### Worked example: maximum zone-centre phonon frequency without LO shift, lattice parameter b and lattice parameter a of crystals of space group P2/m that contain sulfur

The maximum zone-centre phonon frequency without LO shift, lattice parameter b and lattice parameter a of 8 crystals of space group P2/m that contain sulfur were calculated with LDA. The program was CP2K. The results are in the table.

```
crystal    max. phonon at Γ, no LO shift (cm⁻¹)  b (Å)  a (Å)
SiSeS                                       532  3.352  5.790
Zr2TiSnS8                                   363  3.534  6.194
ZrSnS4                                      336  3.602  5.574
TiSnSe2S2                                   332  3.541  5.588
ZrSnSe2S2                                   309  3.670  5.757
As4Te4SeS                                   229  3.897  6.750
Sb4Te4SeS                                   184  4.156  7.204
Bi4Te4SeS                                   181  4.252  7.364
```

The maximum zone-centre phonon frequency without LO shift ranges from 181 cm⁻¹ for Bi4Te4SeS to 532 cm⁻¹ for SiSeS. There is a trend. A larger lattice parameter b tends to go with a lower maximum zone-centre phonon frequency without LO shift. The trend fails for ZrSnS4 and TiSnSe2S2. Their lattice parameter b values are 3.602 Å and 3.541 Å. Their maximum zone-centre phonon frequency without LO shift values are 336 cm⁻¹ and 332 cm⁻¹. The maximum zone-centre phonon frequency without LO shift of ZrSnS4 is higher, although its lattice parameter b is larger. On average, the maximum zone-centre phonon frequency without LO shift is 198 cm⁻¹ for the crystals that contain tellurium, of which there are 3. It is 374 cm⁻¹ for the rest.